### Results for crystals that contain germanium: transverse speed of sound and shear modulus

The table lists the transverse speed of sound and shear modulus of 11 crystals that contain germanium, which we calculate with PET-OMAD-S in UPET 0.3.1.

| crystal | structure | transverse speed of sound (km/s) | shear modulus (GPa) |
|---|---|---|---|
| Sc2GeS4 | Cmme | 3.6 | 45 |
| Mo2Si3Ge | Aem2 | 4.6 | 150 |
| Si2Ge3Pb | Cm | 2.3 | 30 |
| LiBe2Ge2 | P4/nmm | 3.1 | 39 |
| PdGe | Pnma | 2.2 | 46 |
| GeSeS | Pc | 1.8 | 13 |
| V2SiGe | Pmmm | 3.4 | 73 |
| GePbSe2 | P4/mmm | 1.9 | 26 |
| Ti2WSi5Ge | C2 | 4.2 | 114 |
| CaMgGe | half-Heusler | 3.0 | 27 |
| Hf3Ge | Pm-3n | 2.0 | 50 |

Among the crystals, Mo2Si3Ge reaches the highest shear modulus with 150 GPa, while GeSeS shows the lowest shear modulus with 13 GPa. In most cases a higher shear modulus comes with a higher transverse speed of sound. A case that does not fit is the comparison of Hf3Ge (shear modulus 50 GPa, transverse speed of sound 2.0 km/s) with LiBe2Ge2 (shear modulus 39 GPa, transverse speed of sound 3.1 km/s), where the higher shear modulus is accompanied by a lower transverse speed of sound.